## Computed mean nearest-neighbour distance, formation energy and density across crystals that contain cadmium

Here are calculated values for 12 crystals that contain cadmium, covering mean nearest-neighbour distance, formation energy and density, obtained with SevenNet-l3i5 using SevenNet 0.13.0.

| crystal | structure | mean nearest-neighbour distance (Å) | formation energy (eV/atom) | density (g/cm³) |
|---|---|---|---|---|
| Rb2CdPbCl6 | P4/mmm | 2.8882 | -1.49 | 3.48 |
| CdS | P6_3mc | 2.5720 | -0.65 | 4.57 |
| Mg2CdO3 | Immm | 2.1367 | -2.07 | 5.22 |
| BeCdTeSe | Amm2 | 2.5161 | -0.23 | 5.84 |
| CdTiO3 | R3c | 1.9535 | -2.23 | 5.88 |
| ZnCdO2 | R3m | 2.0513 | -1.17 | 5.95 |
| ZnCdSn2O6 | Cm | 2.0540 | -1.42 | 6.07 |
| ZnCdHgTe3 | Imm2 | 2.7830 | -0.37 | 6.16 |
| MgZn2Cd2HgO6 | Cm | 2.0762 | -1.25 | 6.34 |
| Mn2CdTe3 | P-3m1 | 2.9049 | -0.18 | 6.61 |
| Zn2CdO3 | I4/mmm | 2.1330 | -1.13 | 6.99 |
| InCdAg2 | Pmm2 | 2.9663 | -0.04 | 9.09 |

Looking at the mean nearest-neighbour distance, the extremes are InCdAg2 at 2.9663 Å and CdTiO3 at 1.9535 Å. As a rough rule in this table, the formation energy is higher for crystals whose mean nearest-neighbour distance is larger, although not every pair follows it. The trend breaks for Rb2CdPbCl6 relative to Zn2CdO3, where a larger mean nearest-neighbour distance (2.8882 Å rather than 2.1330 Å) comes with a formation energy that is lower, namely -1.49 eV/atom rather than -1.13 eV/atom. A further case that does not fit is Mg2CdO3 compared with ZnCdO2: even with the larger mean nearest-neighbour distance of the two, 2.1367 Å against 2.0513 Å, Mg2CdO3 shows a lower formation energy of -2.07 eV/atom, while ZnCdO2 sits at -1.17 eV/atom. Rb2CdPbCl6 and Mn2CdTe3 are close in mean nearest-neighbour distance (2.8882 Å compared with 2.9049 Å) while their formation energy values, -1.49 eV/atom and -0.18 eV/atom, are well apart.